Using r2SCAN+rVV10 within the unnamed code, we calculated the density, product of resistivity and mean free path, density of states near the Fermi level and volume per atom of 6 crystals that contain oxygen. The results are collected in the table.

| crystal | density (g/cm³) | resistivity × mean free path (×10⁻¹⁶ Ω m²) | DOS within 0.2 eV of the Fermi level (states/eV per atom) | volume per atom (Å³) |
|---|---|---|---|---|
| Sc3InO | 5.109 | 14.758 | 0.640 | 17.27 |
| Sc3GaO | 4.529 | 14.205 | 0.580 | 16.18 |
| Sc3CuO | 4.448 | 27.413 | 0.958 | 16.01 |
| Sc3ZnO | 4.412 | 19.653 | 0.417 | 16.28 |
| Sc3AlO | 3.560 | 13.293 | 0.646 | 16.59 |
| MgSc3O | 3.260 | 20.189 | 0.514 | 17.84 |

The largest product of resistivity and mean free path in the table, 27.413 ×10⁻¹⁶ Ω m², belongs to Sc3CuO, and the smallest, 13.293 ×10⁻¹⁶ Ω m², to Sc3AlO. A comparison of the volume per atom with the product of resistivity and mean free path yields no discernible pattern across this set. Substitution down a single group, as in Sc3AlO 13.293 ×10⁻¹⁶ Ω m², Sc3GaO 14.205 ×10⁻¹⁶ Ω m², Sc3InO 14.758 ×10⁻¹⁶ Ω m², raises the product of resistivity and mean free path at each step.